Calculated formation energy and mean nearest-neighbour distance for crystals that contain oxygen

Each row gives formation energy and mean nearest-neighbour distance for one of 8 crystals that contain oxygen. The numbers were calculated with MACE-MPA-0+D3(BJ), using MACE.

```
crystal,structure,formation energy (eV/atom),mean nearest-neighbour distance (Å)
BaSrZrHfO6,C2/c,-3.5444,2.2159
Sr3Ti2SnO9,Cmmm,-3.0754,2.1090
HfSnO4,P2_12_12,-2.8199,2.0426
Mg3ZnO4,R-3m,-2.6005,2.1066
TaPbSbO6,F-43m,-2.0955,2.0771
MgSnO3,P4mm,-1.9518,2.0085
MgCd3O4,Pm,-1.5480,2.1030
SnO2,P6_222,-1.4414,1.9469
```

Of all entries, BaSrZrHfO6 has the largest mean nearest-neighbour distance, 2.2159 Å. SnO2 has the smallest one, 1.9469 Å. Crystals with a higher formation energy mostly have a smaller mean nearest-neighbour distance. The tendency does not hold for MgCd3O4 compared with HfSnO4. MgCd3O4 has the higher formation energy, −1.5480 eV/atom against −2.8199 eV/atom. Its mean nearest-neighbour distance of 2.1030 Å is still larger than the 2.0426 Å of HfSnO4.